Below are 13 point defects in crystals that contain zirconium with their change in volume per atom and distance to the site's neighbours, each calculated with r2SCAN using VASP.

```json
[
  {"crystal": "ZrHf3O8", "crystal structure": "Amm2", "defect": "Si-doped, cell of 24 atoms", "change in volume (%)": -2.6, "mean distance to neighbours (Å)": 1.69},
  {"crystal": "ZrMo2", "crystal structure": "cubic Laves", "defect": "Mn-doped, cell of 24 atoms", "change in volume (%)": -1.3, "mean distance to neighbours (Å)": 2.61},
  {"crystal": "ZrAlWC", "crystal structure": "P-6m2", "defect": "Nb-doped, cell of 32 atoms", "change in volume (%)": -1.0, "mean distance to neighbours (Å)": 2.20},
  {"crystal": "ZrN", "crystal structure": "rock salt", "defect": "3.7% Ru", "change in volume (%)": -0.6, "mean distance to neighbours (Å)": 2.27},
  {"crystal": "Zr5Pb3", "crystal structure": "P6_3/mcm", "defect": "10% Hf", "change in volume (%)": -0.4, "mean distance to neighbours (Å)": 3.00},
  {"crystal": "Ba2ZrTiO6", "crystal structure": "Fm-3m", "defect": "Hf-doped, cell of 40 atoms", "change in volume (%)": -0.4, "mean distance to neighbours (Å)": 2.09},
  {"crystal": "Zr2Hf5N7", "crystal structure": "C2/m", "defect": "14.3% O", "change in volume (%)": 0.2, "mean distance to neighbours (Å)": 2.34},
  {"crystal": "ZrSiS", "crystal structure": "P4/nmm", "defect": "Cl-doped, cell of 24 atoms", "change in volume (%)": 0.6, "mean distance to neighbours (Å)": 2.77},
  {"crystal": "Zr3NbC4", "crystal structure": "R-3m", "defect": "B-doped, cell of 32 atoms", "change in volume (%)": 0.6, "mean distance to neighbours (Å)": 2.37},
  {"crystal": "Zr2HfCN2", "crystal structure": "P-3m1", "defect": "B-doped, cell of 24 atoms", "change in volume (%)": 1.0, "mean distance to neighbours (Å)": 2.32},
  {"crystal": "Zr3Ni3Sb4", "crystal structure": "I-43d", "defect": "Pt-doped, cell of 40 atoms", "change in volume (%)": 1.1, "mean distance to neighbours (Å)": 2.75},
  {"crystal": "ZrWN2", "crystal structure": "P-6m2", "defect": "25% Sn", "change in volume (%)": 1.3, "mean distance to neighbours (Å)": 2.10},
  {"crystal": "Zr2Al4C5", "crystal structure": "R-3m", "defect": "8.33% Sn", "change in volume (%)": 1.6, "mean distance to neighbours (Å)": 2.19}
]
```

In this table, Zr5Pb3 with 10% Hf has the largest distance to the site's neighbours, at 3.00 Å, and Si-doped ZrHf3O8 the smallest, at 1.69 Å. Knowing the distance to the site's neighbours of a crystal here tells you little about its change in volume per atom.